### A table of formation energy and band gap for crystals that contain zirconium

The 9 crystals that contain zirconium in the table were treated with PBEsol in GPAW, and their formation energy and band gap are given as calculated. The mean atomic mass is independent of the calculations, being determined by the formula.

| crystal | structure | formation energy (eV/atom) | mean atomic mass (u) | band gap (eV) |
|---|---|---|---|---|
| ZrHfGe2O8 | P422 | -2.63 | 45 | 3.63 |
| Mg2ZrTiO6 | R3 | -3.07 | 28 | 3.29 |
| CaZrTiPbO6 | Amm2 | -2.84 | 48 | 2.66 |
| ZrSiGe2O6 | Pmm2 | -2.11 | 36 | 1.61 |
| Rb4ZrPtBr12 | P-3m1 | -1.45 | 88 | 1.37 |
| Zr4Al2CN | P312 | -0.99 | 56 | 0.00 |
| Zr2CN | R3m | -0.94 | 52 | 0.00 |
| ZrAlC2 | R-3m | -0.09 | 36 | 0.00 |
| Zr3VRuMoSi3 | Pm | -0.79 | 67 | 0.00 |

The band gap broadly decreases as the formation energy increases across the table. The trend does not hold for ZrHfGe2O8 relative to Mg2ZrTiO6. The formation energy is higher for ZrHfGe2O8 (-2.63 eV/atom) than for Mg2ZrTiO6 (-3.07 eV/atom), while the band gap is larger for ZrHfGe2O8 (3.63 eV) than for Mg2ZrTiO6 (3.29 eV). Of the crystals listed, 4 contain oxygen. Their band gap averages 2.80 eV, that of the others 0.27 eV.